The table below lists the ionisation energy, band gap and electron affinity of 19 films with (010) faces, all calculated with HSE06@PBE in GPAW. The crystal structures used here had been relaxed beforehand with r2SCAN.

```
crystal          crystal structure             film  ionisation energy (eV)  band gap (eV)  electron affinity (eV)
CaF2(010)                   Pmc2_1           12.5 Å                   9.685          8.021                    1.66
MgZn2O3(010)                  Imm2           14.5 Å                   7.596          3.373                    4.22
AlGaS3(010)                     Cc            9.6 Å                   7.104          3.120                    3.98
SrSO3(010)                  P2_1/m            5.3 Å                   6.735          5.445                    1.29
GaAlN2(010)                     Cm            6.3 Å                   6.721          3.570                    3.15
Ag2S(010)                     Cmcm           10.4 Å                   6.720          2.506                    4.21
MgCd2Te2Se(010)                 Cm            9.0 Å                   6.118          2.517                    3.60
Al5SbAs3P(010)                  Cm            4.1 Å                   6.054          2.619                    3.44
AlBN2(010)                      Cm            5.3 Å                   5.869          3.214                    2.65
AlIn2P3(010)                    Cc            7.0 Å                   5.791          2.248                    3.54
Ga3InAs2P2(010)                 Cm           10.0 Å                   5.481          1.528                    3.95
ZrHfSe4(010)                P2_1/m            5.9 Å                   5.438          1.591                    3.85
SiGe(010)                       Cm  3.9 Å, H-capped                   5.388          2.802                    2.59
HgP4(010)                   P2_1/c           15.6 Å                   5.249          1.062                    4.19
Al4GaSb5(010)                 Imm2           10.9 Å                   5.049          1.115                    3.93
Tl3AsSe2S(010)                  Cm            4.8 Å                   5.032          2.619                    2.41
Si3Ge(010)                  Pmc2_1  6.7 Å, H-capped                   4.959          1.741                    3.22
BaSnS2(010)                 P2_1/c           18.7 Å                   4.301          2.524                    1.78
Ba3P4(010)                    Fdd2           13.8 Å                   3.113          1.042                    2.07
```

Of the crystals listed, CaF2(010) has the largest band gap, 8.021 eV, and Ba3P4(010) the smallest, 1.042 eV. If the crystals are compared in pairs, the one with the larger band gap mostly has the higher ionisation energy too. An exception is found in BaSnS2(010) and Ga3InAs2P2(010), where the crystal with the larger band gap, BaSnS2(010) (2.524 eV against 1.528 eV), has the lower ionisation energy, 4.301 eV against 5.481 eV. Among the entries, 5 crystals contain phosphorus. Their band gap averages 1.700 eV, while the others average 3.154 eV.